Crystals that contain oxygen: static permittivity, elastic constant C11 and transverse speed of sound

The table below lists the static permittivity, elastic constant C11 and transverse speed of sound of 9 crystals that contain oxygen, which we calculate with PBEsol in Quantum ESPRESSO 7.5. The mean atomic mass is given by the formula and is not a calculated result.

| crystal | structure | static relative permittivity | C11 (GPa) | transverse speed of sound (km/s) | mean atomic mass (u) |
|---|---|---|---|---|---|
| NaNbO3 | R3c | 53.2 | 213 | 3.396 | 33 |
| TiO2 | I4_1/amd | 50.4 | 357 | 3.857 | 27 |
| CuScO2 | R-3m | 13.7 | 219 | 3.182 | 35 |
| YAlO3 | P3m1 | 13.3 | 265 | 2.841 | 33 |
| LiAlO2 | R-3m | 11.7 | 412 | 5.622 | 16 |
| MgAl2O4 | spinel | 8.3 | 266 | 5.263 | 20 |
| BeO | wurtzite | 7.1 | 438 | 7.147 | 13 |
| BeO | P4_2/mnm | 6.9 | 329 | 6.638 | 13 |
| MgO | zinc blende | 6.0 | 146 | 4.038 | 20 |

BeO (wurtzite) has the highest elastic constant C11 in the table, 438 GPa, and MgO has the lowest, 146 GPa. Crystals with a higher elastic constant C11 tend to have a higher transverse speed of sound as well, though the relation is not strict. An exception is YAlO3: its elastic constant C11 of 265 GPa is higher than that of MgO (146 GPa), while its transverse speed of sound of 2.841 km/s is lower than that of MgO (4.038 km/s).